# Table of distance to the site's neighbours, density of states near the Fermi level and change in volume per atom for point defects in crystals that contain silicon

Listed here are the distance to the site's neighbours, density of states near the Fermi level and change in volume per atom of 11 point defects in crystals that contain silicon. All values were obtained from PBEsol calculations run in GPAW.

| crystal | crystal structure | defect | mean distance to neighbours (Å) | DOS within 0.4 eV of the Fermi level (states/eV per atom) | change in volume (%) |
|---|---|---|---|---|---|
| Si2Ge3Sn | P3m1 | B-doped, cell of 24 atoms | 2.17 | 0.098 | -3.79 |
| SiGe2Sn | R3m | Ga-doped, cell of 28 atoms | 2.44 | 0.121 | -1.80 |
| Si2GeSnC2 | Cm | 25% B | 2.05 | 0.122 | 2.30 |
| SiGeSn | P3m1 | Al-doped, cell of 24 atoms | 2.54 | 0.134 | 0.09 |
| Si2GeC | Pmm2 | 6.25% P | 2.31 | 0.166 | -0.34 |
| Si2Ge3Sn2C | Pmm2 | 25% Ga | 2.14 | 0.179 | -3.17 |
| Li2Si | R-3m | Zn-doped, cell of 24 atoms | 2.83 | 0.197 | -2.22 |
| CoNiSi4 | P4/mmm | 25% Ge | 2.58 | 0.209 | 4.25 |
| HfTi3Si8 | Amm2 | As-doped, cell of 36 atoms | 2.54 | 0.332 | 0.63 |
| ZrSi | Pnma | 12.5% W | 2.69 | 0.390 | -2.95 |
| ScNbSi | Fmmm | 8.33% Al | 2.72 | 0.665 | 0.68 |

A larger distance to the site's neighbours mostly goes together with a higher density of states near the Fermi level in this table. An exception is found for Ga-doped SiGe2Sn and Si2Ge3Sn2C with 25% Ga: Ga-doped SiGe2Sn has the larger distance to the site's neighbours of the two (2.44 Å against 2.14 Å), yet its density of states near the Fermi level is lower (0.121 states/eV per atom against 0.179 states/eV per atom). ZrSi with 12.5% W and ScNbSi with 8.33% Al have almost the same distance to the site's neighbours (2.69 Å and 2.72 Å), but clearly differ in density of states near the Fermi level (0.390 states/eV per atom and 0.665 states/eV per atom).